# Computed density, shear modulus, longitudinal speed of sound and formation energy: crystals of space group P1

Using UPET 0.3.1 with PET-MAD-S 1.6, we computed density, shear modulus, longitudinal speed of sound and formation energy for 14 crystals of space group P1. The values follow.

\begin{tabular}{lrrrr}
\hline
crystal & density (g/cm³) & shear modulus (GPa) & longitudinal speed of sound (km/s) & formation energy (eV/atom) \\
\hline
SiGeSeS3 & 3.14 & 17.64 & 3.988 & -0.552 \\
Mg2Zn2TeSeS2 & 3.86 & 21.49 & 4.643 & -1.136 \\
Si3SnSe7S & 4.02 & 15.14 & 3.292 & -0.503 \\
Al3Ga5P4N4 & 4.18 & 72.70 & 7.205 & -0.585 \\
AlGaCu2SeS3 & 4.30 & 31.81 & 5.232 & -0.812 \\
SiSn3Se7S & 4.48 & 10.67 & 2.656 & -0.430 \\
AlInCu2SeS3 & 4.49 & 26.73 & 4.873 & -0.778 \\
Ba2Se3S & 4.60 & 12.26 & 3.266 & -1.651 \\
Ga2BSbP2 & 4.85 & 61.92 & 5.881 & -0.182 \\
AlGa2InSb3P & 4.99 & 27.71 & 4.200 & -0.246 \\
Ga4B2Sb3P3 & 5.16 & 54.13 & 5.388 & -0.090 \\
CdAg2SnSe2S2 & 5.23 & 8.88 & 2.703 & -0.357 \\
AlTlCu2SeS3 & 5.26 & 26.82 & 4.472 & -0.627 \\
Cd4HgTe4Se & 6.06 & 12.88 & 3.056 & -0.531 \\
\hline
\end{tabular}

The shear modulus spans from 8.88 GPa for CdAg2SnSe2S2 to 72.70 GPa for Al3Ga5P4N4. A higher longitudinal speed of sound mostly goes with a higher shear modulus.

An exception: Mg2Zn2TeSeS2 has the higher longitudinal speed of sound (4.643 km/s against 4.200 km/s for AlGa2InSb3P) but a lower shear modulus (21.49 GPa against 27.71 GPa). Down the group, the shear modulus shows no steady trend: AlGaCu2SeS3 31.81 GPa, AlInCu2SeS3 26.73 GPa, AlTlCu2SeS3 26.82 GPa. Crystals that contain selenium (10 in all) average 18.43 GPa in shear modulus, against 54.12 GPa for the remaining ones.